The change in volume per atom, distance to the site's neighbours and substitution energy given here for 9 lead-doped crystals come from PET-OMAD-S calculations in UPET 0.3.1.

```
crystal     crystal structure                                                              defect  change in volume (%)  mean distance to neighbours (Å)  substitution energy (eV)
Al3InC3                 P-6m2                                          Pb-doped, cell of 28 atoms                  0.38                            2.165                       0.5
SiGe                      R3m                                          Pb-doped, cell of 42 atoms                  1.52                            2.616                       1.2
InRh                CsCl type                                          Pb-doped, cell of 32 atoms                  0.76                            2.781                       1.2
Al                   P6_3/mmc  Pb-doped, +2% biaxial strain in the (0001) plane, cell of 36 atoms                  1.60                            2.987                       1.3
Al4AsP3                  Amm2                                          Pb-doped, cell of 32 atoms                  1.89                            2.631                       2.0
In2O3                    R-3c                                          Pb-doped, cell of 30 atoms                  1.71                            2.308                       2.2
Al3Ga2InN6                 Cm                                          Pb-doped, cell of 24 atoms                  4.23                            2.153                       4.1
TiMoC2                   R-3m                                          Pb-doped, cell of 28 atoms                  3.45                            2.303                       6.1
TiNb3N4                  Imm2                                          Pb-doped, cell of 32 atoms                  3.44                            2.417                       7.1
```

The substitution energy ranges from 0.5 eV for Pb-doped Al3InC3 to 7.1 eV for Pb-doped TiNb3N4. As a rule, the substitution energy is higher where the change in volume per atom is larger. Pb-doped Al3Ga2InN6 and Pb-doped TiNb3N4 run against the tendency. Pb-doped Al3Ga2InN6 has the larger change in volume per atom, 4.23 % against 3.44 %, yet the lower substitution energy, 4.1 eV against 7.1 eV. Defect energies are for neutral defects, with atoms exchanged with the pure elements.